**Crystals that contain copper compared by volume per atom and density**

For each of 7 crystals that contain copper the table gives volume per atom and density from HSE03 calculations run in the unnamed plane-wave code.

| crystal | structure | volume per atom (Å³) | density (g/cm³) |
|---|---|---|---|
| AlNi2Cu3O6 | C2/m | 10.239 | 5.8 |
| InCuSn | R-3m | 21.856 | 7.5 |
| InCu2N | R-3m | 13.920 | 7.6 |
| Cu2AgC3S3N3 | Cm | 19.641 | 2.9 |
| CuAgSn | R-3m | 19.677 | 8.2 |
| AlCuO2 | R-3m | 9.968 | 5.1 |
| ZnCu2SnSe3S | Cm | 22.655 | 5.3 |

A plot of density against volume per atom for these crystals would show scatter rather than a trend. The density follows from two quantities: mean atomic mass (u) over volume per atom (Å³), times 1.6605 for g/cm³.